Films that contain gallium: minimum direct gap, surface energy, mean nearest-neighbour distance and electron affinity

Listed below are 10 films that contain gallium together with their minimum direct gap, surface energy, mean nearest-neighbour distance and electron affinity, each obtained from an LDA calculation in the unnamed code.

| crystal | crystal structure | film | minimum direct gap (eV) | surface energy (J/m²) | mean nearest-neighbour distance (Å) | electron affinity (eV) |
|---|---|---|---|---|---|---|
| Al2GaInN4(100) | I-4 | 11.3 Å | 0.5 | 2.81 | 1.87 | 4.675 |
| Ga2O3(001) | C2/m | 16.8 Å | 1.3 | 1.46 | 1.83 | 5.800 |
| Al2GaP3(11-20) | P3m1 | 5.8 Å | 0.5 | 1.12 | 2.32 | 5.374 |
| GaCuO2(10-10) | P6_3/mmc | 7.6 Å | 1.4 | 0.98 | 1.84 | 4.505 |
| Al2Ga2As3P(11-20) | R3m | 9.8 Å | 1.2 | 0.89 | 2.38 | 4.690 |
| Ga5AsP2N2(11-20) | R3m | 5.4 Å | 0.7 | 0.76 | 2.07 | 4.709 |
| GaSb(110) | zinc blende | 17.1 Å | 0.5 | 0.65 | 2.61 | 4.247 |
| Ga2In3As2P3(010) | Imm2 | 4.0 Å | 1.2 | 0.65 | 2.39 | 4.050 |
| Ga2BiAs(11-20) | R3m | 10.5 Å | 0.3 | 0.51 | 2.49 | 4.289 |
| GaIn3Te4(100) | I-42m | 8.2 Å | 0.5 | 0.27 | 2.81 | 4.727 |

The highest surface energy in the table belongs to Al2GaInN4(100) (2.81 J/m²). The lowest surface energy belongs to GaIn3Te4(100) (0.27 J/m²). Crystals with a higher surface energy tend, on the whole, to have a smaller mean nearest-neighbour distance. One departure from the trend involves Al2GaInN4(100) and Ga2O3(001). The surface energy is 2.81 J/m² for Al2GaInN4(100) and 1.46 J/m² for Ga2O3(001), whereas the mean nearest-neighbour distance is 1.87 Å and 1.83 Å respectively, so the mean nearest-neighbour distance of Al2GaInN4(100) is larger despite its higher surface energy. A mean surface energy of 1.61 J/m² is found for the 3 crystals that contain aluminium, and one of 0.75 J/m² for those that do not.